# Computed mean nearest-neighbour distance, surface energy and density of states near the Fermi level of selected films with (111) faces

Listed below are the mean nearest-neighbour distance, surface energy and density of states near the Fermi level of 20 films with (111) faces. All values were calculated at the PBE level, with VASP used throughout.

```
crystal     crystal structure    film  mean nearest-neighbour distance (Å)  surface energy (J/m²)  DOS within 0.2 eV of the Fermi level (states/eV per atom)
La3Sn(111)         Cu3Au type   5.8 Å                                3.324                  0.722                                                      1.116
Au(111)                   fcc  21.6 Å                                2.937                  0.709                                                      0.306
Ag(111)                   fcc   4.8 Å                                2.905                  0.736                                                      0.296
Al(111)                   fcc  11.7 Å                                2.855                  0.817                                                      0.474
Pd(111)                   fcc  20.5 Å                                2.784                  1.265                                                      2.271
TaAg3(111)         Cu3Au type   9.6 Å                                2.767                  0.852                                                      1.559
CoPd3(111)         Cu3Au type   6.7 Å                                2.662                  1.363                                                      1.440
Ru(111)                   fcc  17.6 Å                                2.648                  2.324                                                      1.241
W(111)                    bcc  14.6 Å                                2.635                  3.487                                                      0.438
Mo(111)                   bcc   6.4 Å                                2.621                  3.124                                                      1.096
Cu3Pt(111)         Cu3Au type  10.8 Å                                2.612                  1.356                                                      0.381
Cu(111)                   fcc   4.2 Å                                2.564                  1.263                                                      0.348
InNi3(111)         Cu3Au type   6.5 Å                                2.551                  1.272                                                      1.198
Ni3Pt(111)         Cu3Au type   8.4 Å                                2.543                  1.743                                                      1.702
PdSe2(111)               Pa-3   7.2 Å                                2.517                  0.570                                                      0.675
NiAs2(111)           fluorite  10.2 Å                                2.511                  0.562                                                      0.454
Ir2P(111)        antifluorite   6.5 Å                                2.380                  1.831                                                      0.538
TeS3(111)               Im-3m   6.4 Å                                2.372                  0.051                                                      0.810
NiSi2(111)           fluorite  12.6 Å                                2.336                  0.996                                                      0.322
CoSi2(111)           fluorite  15.5 Å                                2.308                  1.466                                                      0.472
```

The extremes of the surface energy are given by W(111) with 3.487 J/m² at the upper end and by TeS3(111) with 0.051 J/m² at the lower end. No clear relation between the density of states near the Fermi level and the surface energy is apparent in this table. A pair with closely matching densities of states near the Fermi level is formed by La3Sn(111) (1.116 states/eV per atom) and Mo(111) (1.096 states/eV per atom). Their surface energies are nevertheless clearly apart, at 0.722 J/m² and 3.124 J/m².